Formation energy, lattice parameter a, density and Fermi velocity for a set of crystals with the Heusler structure

The table lists the formation energy, lattice parameter a, density and Fermi velocity of 9 crystals with the Heusler structure, calculated with PBEsol in GPAW.

\begin{tabular}{lrrrr}
\hline
crystal & formation energy (eV/atom) & a (Å) & density (g/cm³) & mean Fermi velocity (×10⁵ m/s) \\
\hline
LiLuCu2 & -0.046 & 6.383 & 7.89 & 5.4 \\
MgZn2Ag & -0.068 & 6.313 & 6.94 & 12.6 \\
LuNi2Sn & -0.539 & 6.306 & 10.89 & 4.0 \\
ScRuGe2 & -0.470 & 6.278 & 7.82 & 4.2 \\
ScGa2Ru & -0.566 & 6.221 & 7.87 & 5.4 \\
LiGa2Pt & -0.640 & 6.105 & 9.97 & 10.8 \\
LiRu2W & 0.016 & 5.980 & 12.20 & 3.9 \\
Al2CuIr & -0.564 & 5.974 & 9.65 & 8.1 \\
MgCo2Si & -0.345 & 5.648 & 6.28 & 2.7 \\
\hline
\end{tabular}

Of these, LiRu2W has the highest density (12.20 g/cm³) and MgCo2Si the lowest density (6.28 g/cm³). No clear link between Fermi velocity and density appears in these data. The 3 crystals that contain lithium have a mean density of 10.02 g/cm³, the others one of 8.24 g/cm³.